This table collects calculated density of states near the Fermi level, formation energy, density and mean nearest-neighbour distance for 12 crystals of three elements. The method throughout is HSE06, and the program is the unnamed code.

<table>
<tr><th>crystal</th><th>DOS within 0.2 eV of the Fermi level (states/eV per atom)</th><th>formation energy (eV/atom)</th><th>density (g/cm³)</th><th>mean nearest-neighbour distance (Å)</th></tr>
<tr><td>InAuSe2 (R-3m)</td><td>0.315</td><td>-0.2301</td><td>8.8</td><td>2.805</td></tr>
<tr><td>CoAuSn4 (P4/mmm)</td><td>0.430</td><td>0.0596</td><td>9.2</td><td>2.724</td></tr>
<tr><td>SrGa2Pt3 (P6/mmm)</td><td>0.228</td><td>-1.0125</td><td>12.2</td><td>2.685</td></tr>
<tr><td>Zr3MoSi2 (Fmm2)</td><td>0.497</td><td>-0.6961</td><td>6.7</td><td>2.683</td></tr>
<tr><td>Cu4AuSn (C2)</td><td>0.208</td><td>-0.0517</td><td>10.8</td><td>2.642</td></tr>
<tr><td>ZrCuGe2 (P4/nmm)</td><td>0.339</td><td>-0.5367</td><td>7.6</td><td>2.610</td></tr>
<tr><td>Nb2Cr3Mo (R-3m)</td><td>0.576</td><td>0.5694</td><td>8.4</td><td>2.606</td></tr>
<tr><td>Al2Ni3Cu (P4/mmm)</td><td>0.304</td><td>-0.4770</td><td>7.1</td><td>2.448</td></tr>
<tr><td>AlCo2Si2 (P-3m1)</td><td>0.219</td><td>-0.3571</td><td>5.6</td><td>2.260</td></tr>
<tr><td>TiTa3C4 (Pmmm)</td><td>0.271</td><td>-0.8529</td><td>12.3</td><td>2.196</td></tr>
<tr><td>HfTi3N4 (I4/mmm)</td><td>0.322</td><td>-1.7822</td><td>7.9</td><td>2.136</td></tr>
<tr><td>Mn4C3O (R-3m)</td><td>0.263</td><td>-0.0377</td><td>6.0</td><td>2.090</td></tr>
</table>

No clear connection between the mean nearest-neighbour distance and the density of states near the Fermi level can be seen in these data. Although the mean nearest-neighbour distance of SrGa2Pt3 (2.685 Å) is close to that of Zr3MoSi2 (2.683 Å), their densities of states near the Fermi level are well apart, at 0.228 states/eV per atom and 0.497 states/eV per atom. The highest density of states near the Fermi level in the table belongs to Nb2Cr3Mo (0.576 states/eV per atom). The lowest density of states near the Fermi level belongs to Cu4AuSn (0.208 states/eV per atom).